Calculations with WC in SIESTA give the Fermi velocity and volume per atom of 12 crystals of space group F-43m that contain tin, collected in the table.

```
crystal,mean Fermi velocity (×10⁵ m/s),volume per atom (Å³)
CoNi2Sn,2.058,12.53
CoCuAgSn,4.322,14.86
Ni2PdSn,5.118,13.85
Ni2AgSn,5.775,14.47
Ni2AuSn,5.844,14.68
Ni2CuSn,6.182,12.88
NiAg2Sn,7.559,16.53
NiCuAgSn,8.248,14.92
CuAgPtSn,9.925,16.15
Li2AgSn,10.266,17.24
CuAgPdSn,10.337,16.06
CuAgAuSn,11.244,17.14
```

In most cases, the volume per atom is larger where the Fermi velocity is higher. Ni2CuSn departs from this trend: its Fermi velocity of 6.182 ×10⁵ m/s exceeds the 4.322 ×10⁵ m/s of CoCuAgSn, yet its volume per atom of 12.88 Å³ is smaller than the 14.86 Å³ of CoCuAgSn. Likewise, CuAgPdSn combines a higher Fermi velocity than NiAg2Sn (10.337 ×10⁵ m/s vs. 7.559 ×10⁵ m/s) with a smaller volume per atom (16.06 Å³ vs. 16.53 Å³).